## Maximum atomic spin moment and substitution energy for a set of antimony-doped crystals

The maximum atomic spin moment and substitution energy of 6 antimony-doped crystals were computed with GPAW, using PBEsol, and are shown in the following table.

```
crystal   crystal structure                             defect  max. spin moment of an atom (μB)  substitution energy (eV)
K2PdCl4              P4/mmm         Sb-doped, cell of 28 atoms                              0.30                      0.18
Ga2FeS4                   –  Sb-doped, sheet, cell of 28 atoms                              3.03                      0.68
Ga2TeSe2             I4_1md         Sb-doped, cell of 30 atoms                              0.28                      1.24
GeFe2O4              spinel         Sb-doped, cell of 28 atoms                              3.51                      1.70
Al2TeSe                   –  Sb-doped, sheet, cell of 36 atoms                              0.18                      2.13
PbF2               fluorite         Sb-doped, cell of 24 atoms                              0.31                      2.50
```

In this table, the substitution energy and the maximum atomic spin moment show no clear relation. No crystal in the table exceeds the substitution energy of Sb-doped PbF2, which is 2.50 eV, and none falls below that of Sb-doped K2PdCl4, which is 0.18 eV. All defects considered here are neutral. Their energies refer to atoms exchanged with the pure elements.